Lattice parameter c, mean nearest-neighbour distance and Fermi velocity in a set of crystals of space group Cmmm

The table covers 8 crystals of space group Cmmm. Its columns give the lattice parameter c, mean nearest-neighbour distance and Fermi velocity, computed with r2SCAN+rVV10 in the unnamed code.

```
crystal	c (Å)	mean nearest-neighbour distance (Å)	mean Fermi velocity (×10⁵ m/s)
TiSi	3.80	2.6337	4.6
Ba3Co	4.29	2.9812	2.8
Ba3Ni	4.39	3.0478	3.1
TaRe	4.43	2.7248	7.0
TaMo	4.44	2.7425	6.8
TaW	4.51	2.7702	6.6
Ba3Cu	4.54	3.1860	2.1
TaNb	4.65	2.8475	5.5
```

The highest Fermi velocity belongs to TaRe, with 7.0 ×10⁵ m/s. The lowest Fermi velocity belongs to Ba3Cu, with 2.1 ×10⁵ m/s. Crystals with a higher Fermi velocity tend to have a smaller mean nearest-neighbour distance. The rule is not strict.

TaMo and TiSi break the pattern. With 6.8 ×10⁵ m/s against 4.6 ×10⁵ m/s, TaMo has the higher Fermi velocity. Its mean nearest-neighbour distance of 2.7425 Å is larger than the 2.6337 Å of TiSi. Take the averages. The 3 crystals that contain barium come to 2.7 ×10⁵ m/s in Fermi velocity, and the rest to 6.1 ×10⁵ m/s.